For 11 films with (11-20) faces that contain sulfur, the table lists the minimum direct gap, ionisation energy, surface energy and electron affinity as computed with r2SCAN. I ran all calculations in VASP.

| crystal | crystal structure | film | minimum direct gap (eV) | ionisation energy (eV) | surface energy (J/m²) | electron affinity (eV) |
|---|---|---|---|---|---|---|
| MgZn4S5(11-20) | R3m | 3.9 Å | 3.57 | 6.48 | 0.452 | 2.90 |
| ZnHgS2(11-20) | R3m | 4.0 Å | 2.21 | 6.12 | 0.255 | 3.91 |
| Cd2HgS3(11-20) | P3m1 | 6.2 Å | 1.74 | 5.96 | 0.415 | 4.22 |
| Hg2SeS(11-20) | P3m1 | 10.6 Å | 0.81 | 5.72 | 0.181 | 4.91 |
| CdHgTeS(11-20) | R3m | 4.4 Å | 2.05 | 5.67 | 0.178 | 3.62 |
| Hg5Te2S3(11-20) | R3m | 6.6 Å | 1.29 | 5.64 | 0.149 | 4.35 |
| ZnPbS2(11-20) | R3m | 5.8 Å | 2.24 | 5.54 | 0.358 | 3.49 |
| Hg3TeS2(11-20) | P3m1 | 8.8 Å | 0.98 | 5.48 | 0.105 | 4.50 |
| HgGeS(11-20) | P3m1 | 10.7 Å | 1.42 | 5.43 | 0.235 | 4.16 |
| YTlS2(11-20) | R-3m | 7.9 Å | 2.57 | 4.96 | 0.699 | 2.79 |
| In4CdSb4S(11-20) | R3m | 9.1 Å | 1.20 | 4.96 | 0.379 | 3.76 |

In general, the electron affinity is smaller where the minimum direct gap is larger, although the trend is not strict. Compare Cd2HgS3(11-20) and In4CdSb4S(11-20). The minimum direct gap of Cd2HgS3(11-20) is larger (1.74 eV against 1.20 eV), but its electron affinity is larger (4.22 eV against 3.76 eV), contrary to the tendency. The 3 crystals that contain zinc have a mean minimum direct gap of 2.67 eV, against 1.51 eV for the rest.